Films with (11-20) faces: band gap, surface energy and mean nearest-neighbour distance

For 9 films with (11-20) faces, band gap, surface energy and mean nearest-neighbour distance were computed. The method was PBE, and the program was GPAW. The table shows the results.

| crystal | crystal structure | film | band gap (eV) | surface energy (J/m²) | mean nearest-neighbour distance (Å) |
|---|---|---|---|---|---|
| CsGeBr3(11-20) | R3m | 12.0 Å | 2.236 | 0.048 | 2.80 |
| InBP2(11-20) | P3m1 | 3.7 Å | 0.893 | 0.057 | 2.04 |
| ZnHgS2(11-20) | R3m | 4.0 Å | 1.863 | 0.170 | 2.34 |
| Bi(11-20) | R-3m | 13.7 Å | 0.000 | 0.374 | 3.06 |
| BaSrF4(11-20) | R-3m | 4.3 Å | 5.729 | 0.376 | 2.45 |
| Ca2N(11-20) | R-3m | 3.6 Å | 0.000 | 0.597 | 2.20 |
| PtTeSe(11-20) | P-3m1 | 5.9 Å | 0.000 | 0.649 | 2.56 |
| Li4Mg2GaAu(11-20) | R3m | 9.2 Å | 0.000 | 0.740 | 2.74 |
| Nb3W2Mo(11-20) | P3m1 | 6.8 Å | 0.000 | 2.727 | 2.73 |

Nb3W2Mo(11-20) has the highest surface energy in the table, 2.727 J/m². The lowest surface energy belongs to CsGeBr3(11-20), with 0.048 J/m². Where the band gap is larger, the surface energy is mostly lower. BaSrF4(11-20) and InBP2(11-20) break the trend. The band gap is larger for BaSrF4(11-20) (5.729 eV) than for InBP2(11-20) (0.893 eV). The surface energy is higher for BaSrF4(11-20) (0.376 J/m²) than for InBP2(11-20) (0.057 J/m²).